Computed band gap and electron affinity for a set of films with (001) faces

Each row of the table corresponds to one of 7 films with (001) faces and gives its band gap and electron affinity. The values were calculated with PBE using VASP 6.6.1. The crystal structures used here had already been relaxed with PBEsol before these calculations were run.

<table>
<tr><th>crystal</th><th>crystal structure</th><th>film</th><th>band gap (eV)</th><th>electron affinity (eV)</th></tr>
<tr><td>La2O3(001)</td><td>P-3m1</td><td>18.1 Å</td><td>3.99</td><td>1.5</td></tr>
<tr><td>HfO2(001)</td><td>–</td><td>8 Å, Hf at the surface</td><td>3.17</td><td>2.0</td></tr>
<tr><td>Mg2ZnO3(001)</td><td>I4/mmm</td><td>12.7 Å</td><td>2.20</td><td>2.3</td></tr>
<tr><td>Sc2AlN3(001)</td><td>Immm</td><td>9.2 Å</td><td>0.88</td><td>2.4</td></tr>
<tr><td>ZrO2(001)</td><td>P2_1/c</td><td>7.8 Å</td><td>3.91</td><td>3.2</td></tr>
<tr><td>Na3Ag2Cl5(001)</td><td>–</td><td>14 Å, Ag at the surface</td><td>1.75</td><td>4.0</td></tr>
<tr><td>PtP2(001)</td><td>Pa-3</td><td>5.7 Å</td><td>0.52</td><td>4.9</td></tr>
</table>

A larger band gap mostly goes together with a smaller electron affinity in this set, with some exceptions. Set against Mg2ZnO3(001), ZrO2(001) breaks the pattern: with 3.91 eV its band gap is larger than the 2.20 eV of Mg2ZnO3(001), but with 3.2 eV its electron affinity is larger than the 2.3 eV of Mg2ZnO3(001).